## Calculated distance to the site's neighbours and change in volume per atom for point defects in crystals that contain tin

Each of the 18 point defects in crystals that contain tin in the table was calculated with PBE in GPAW, and the table gives the resulting distance to the site's neighbours and change in volume per atom.

| crystal | crystal structure | defect | mean distance to neighbours (Å) | change in volume (%) |
|---|---|---|---|---|
| Ba2TiSnO6 | Fm-3m | Ta-doped, cell of 40 atoms | 2.0312 | 0.0 |
| SiGe4Sn | P3m1 | N-doped, cell of 36 atoms | 2.1413 | -2.6 |
| Si3Ge3SnC | Cm | Nb-doped, cell of 32 atoms | 2.1578 | -1.0 |
| SiGeSn2O8 | Cmmm | Bi-doped, cell of 24 atoms | 2.1782 | 3.7 |
| Si3Ge2Sn | P3m1 | B-doped, cell of 24 atoms | 2.2071 | -4.2 |
| ZnSnTeC | I2_12_12_1 | 25% Sb, −1% biaxial strain in the (001) plane | 2.2254 | 0.9 |
| Si8Ge3Sn | P3m1 | P-doped, cell of 36 atoms | 2.3886 | -0.1 |
| Si3Ge4Sn | P3m1 | Mn-doped, cell of 32 atoms | 2.4350 | 0.3 |
| Si2Sn | I-4m2 | 25% As | 2.4742 | 3.6 |
| ZnSnAsP | Pmm2 | 12.5% Si | 2.4901 | -0.5 |
| Sn4SeS7 | R3m | Ga-doped, cell of 24 atoms | 2.5097 | -2.1 |
| SiGe2Sn | I-42d | Sb-doped, cell of 32 atoms | 2.7453 | 2.6 |
| LiScSn | half-Heusler | Cd-doped, cell of 24 atoms | 2.8709 | 2.3 |
| MgCu4Sn | F-43m | Ga-doped, cell of 24 atoms | 2.9248 | -1.3 |
| Ge2SnTeSe2 | P3m1 | In-doped, cell of 24 atoms | 2.9327 | -0.9 |
| LiSnTeSe | R3m | 25% Br | 2.9527 | 3.8 |
| Au5Sn | R32 | In-doped, cell of 24 atoms | 2.9866 | -0.3 |
| GeSn2Te2Se | P3m1 | 25% In | 3.1660 | -2.1 |

Sorting the crystals by change in volume per atom does not bring any clear order into their distances to the site's neighbours. In distance to the site's neighbours, the table spans from Ta-doped Ba2TiSnO6, at 2.0312 Å, up to GeSn2Te2Se with 25% In, at 3.1660 Å. Separating the table into crystals that contain selenium and those that do not gives mean distances to the site's neighbours of 2.8903 Å for the 4 in the first group and 2.4469 Å for the rest.